Crystals of space group Fmm2: calculated density, mean nearest-neighbour distance and density of states near the Fermi level

Here we gather the calculated density, mean nearest-neighbour distance and density of states near the Fermi level of 10 crystals of space group Fmm2. Every value was obtained with r2SCAN using VASP.

| crystal | density (g/cm³) | mean nearest-neighbour distance (Å) | DOS within 0.2 eV of the Fermi level (states/eV per atom) |
|---|---|---|---|
| Cs4Ge3S3 | 3.80 | 2.8349 | 0.26 |
| PtIr7 | 22.08 | 2.7146 | 1.24 |
| TaWMoSi6 | 8.43 | 2.6175 | 0.26 |
| W2MoSi4Ge2 | 9.53 | 2.5965 | 0.09 |
| Mo3Si4Ge2 | 7.22 | 2.5956 | 0.08 |
| Ru | 12.25 | 2.5890 | 0.76 |
| Ni3IrRu4 | 12.67 | 2.5641 | 1.18 |
| Si3Pb | 4.71 | 2.4284 | 0.04 |
| ZnAu2GeSe2S2 | 6.87 | 2.3628 | 0.04 |
| Si3C | 2.59 | 1.9432 | 0.07 |

The table suggests that the density of states near the Fermi level follows the density in the same direction, so that a higher density generally goes along with a higher density of states near the Fermi level. A counterexample is provided by Mo3Si4Ge2, whose density of 7.22 g/cm³ is higher than the 3.80 g/cm³ of Cs4Ge3S3, while its density of states near the Fermi level (0.08 states/eV per atom) is nevertheless lower than the 0.26 states/eV per atom of Cs4Ge3S3. If we separate out the 5 crystals that contain silicon, their mean density is 6.50 g/cm³, while the others average 11.53 g/cm³.

These calculations cannot tell us whether each of the crystals can be made, and some of them have so far existed only on paper.